Crystals of space group R3 that contain oxygen: Poisson's ratio, elastic constant C12 and lattice parameter c

This table records the Poisson's ratio, elastic constant C12 and lattice parameter c calculated for 7 crystals of space group R3 that contain oxygen. UPET was used with PET-MAD-S 1.6 throughout.

| crystal | Poisson's ratio | C12 (GPa) | c (Å) |
|---|---|---|---|
| Na2VBiO6 | 0.2954 | 92.09 | 15.4622 |
| Cd2SiGeO6 | 0.3442 | 156.26 | 14.9519 |
| NaLiVBiO6 | 0.2290 | 84.83 | 14.7895 |
| HfCd2GeO6 | 0.3467 | 157.34 | 14.7830 |
| Mg2VBO6 | 0.2659 | 91.68 | 14.2671 |
| Li2NbBiO6 | 0.2255 | 56.00 | 14.0290 |
| Li2ZrWO6 | 0.2311 | 53.02 | 13.9153 |

Where the elastic constant C12 was higher, the Poisson's ratio was usually higher too. One counterexample was NaLiVBiO6, whose elastic constant C12 of 84.83 GPa was higher than that of Li2ZrWO6, at 53.02 GPa. Its Poisson's ratio, 0.2290, was nevertheless lower than the 0.2311 found for Li2ZrWO6. A mean Poisson's ratio of 0.2285 was found for the 3 crystals that contain lithium, compared with 0.3130 for the remaining ones. The highest Poisson's ratio in the table, 0.3467, was found for HfCd2GeO6. The lowest, 0.2255, was found for Li2NbBiO6.